Maximum zone-centre phonon frequency without LO shift and mean nearest-neighbour distance of crystals of four elements

Listed below are 11 crystals of four elements with their maximum zone-centre phonon frequency without LO shift and mean nearest-neighbour distance, all calculated in UPET with PET-OMat-S.

<table>
<tr><th>crystal</th><th>max. phonon at Γ, no LO shift (cm⁻¹)</th><th>mean nearest-neighbour distance (Å)</th></tr>
<tr><td>ScInTeS2 (Imm2)</td><td>354</td><td>2.5415</td></tr>
<tr><td>Co2NiPdAs2 (P-62m)</td><td>298</td><td>2.3832</td></tr>
<tr><td>MgZnHg3Te5 (Imm2)</td><td>257</td><td>2.8079</td></tr>
<tr><td>TiTaAl3Co3 (P-4m2)</td><td>390</td><td>2.6258</td></tr>
<tr><td>Al2InAsN2 (Imm2)</td><td>730</td><td>2.0827</td></tr>
<tr><td>W3MoSi6Ge2 (C2/m)</td><td>407</td><td>2.6255</td></tr>
<tr><td>Y2Sc2GaN5 (Cm)</td><td>571</td><td>2.1881</td></tr>
<tr><td>Ga2In2AsP3 (Cm)</td><td>336</td><td>2.4498</td></tr>
<tr><td>HfPbSO2 (P4/mmm)</td><td>465</td><td>2.3412</td></tr>
<tr><td>Na3VP2Cl2 (Fmm2)</td><td>494</td><td>2.4388</td></tr>
<tr><td>Al4InAs4N (R3m)</td><td>678</td><td>2.3326</td></tr>
</table>

Al2InAsN2 has the highest maximum zone-centre phonon frequency without LO shift in the table (730 cm⁻¹). The lowest belongs to MgZnHg3Te5 (257 cm⁻¹). Where the mean nearest-neighbour distance is larger, the maximum zone-centre phonon frequency without LO shift is usually lower. One exception is W3MoSi6Ge2. It has a larger mean nearest-neighbour distance than Co2NiPdAs2, 2.6255 Å against 2.3832 Å, but a higher maximum zone-centre phonon frequency without LO shift, 407 cm⁻¹ against 298 cm⁻¹. The 3 crystals that contain nitrogen have a mean maximum zone-centre phonon frequency without LO shift of 660 cm⁻¹. The others average 375 cm⁻¹.